Crystals that contain copper: densities of states near the Fermi level

For 13 crystals that contain copper, the densities of states near the Fermi level were calculated with SCAN in VASP 6.6.1. The values are given below. Prior to these calculations, all structures had been relaxed with PBE. Mean atomic masses are taken from the formulas, not from the calculations.

```
crystal	mean atomic mass (u)	DOS within 0.2 eV of the Fermi level (states/eV per atom)
RbTaCuN2 (P-4m2)	71.6	0.55
Cu3Ag3Sn2 (Pmm2)	94.0	0.27
K2FeCuF6 (P4/mmm)	31.2	0.25
InCu6Bi (Pmm2)	88.1	0.28
MnCoCu3Pd3 (P-4m2)	78.0	1.06
CoNi2Cu3 (Pmmm)	61.2	0.69
ZnCuO2 (P3m1)	40.2	0.67
InCuAgSn (Pm)	101.2	0.34
CuW3 (P2/m)	153.8	0.65
CoCuPt2 (Pmmm)	128.2	0.57
Al4CoCu (R-3m)	38.4	0.46
Cu3TeC (Pmmm)	66.0	0.66
Al3Cu (I4/mmm)	36.1	0.34
```

- Density of states near the Fermi level: maximum for MnCoCu3Pd3 (1.06 states/eV per atom), minimum for K2FeCuF6 (0.25 states/eV per atom).
- The density of states near the Fermi level is of no clear help in judging the mean atomic mass for these crystals.
- The density of states near the Fermi level of CuW3 (0.65 states/eV per atom) is close to that of Cu3TeC (0.66 states/eV per atom). Their mean atomic masses, 153.8 u and 66.0 u, differ clearly.
- Mean density of states near the Fermi level: 0.69 states/eV per atom for the 4 crystals that contain cobalt, 0.45 states/eV per atom for all others.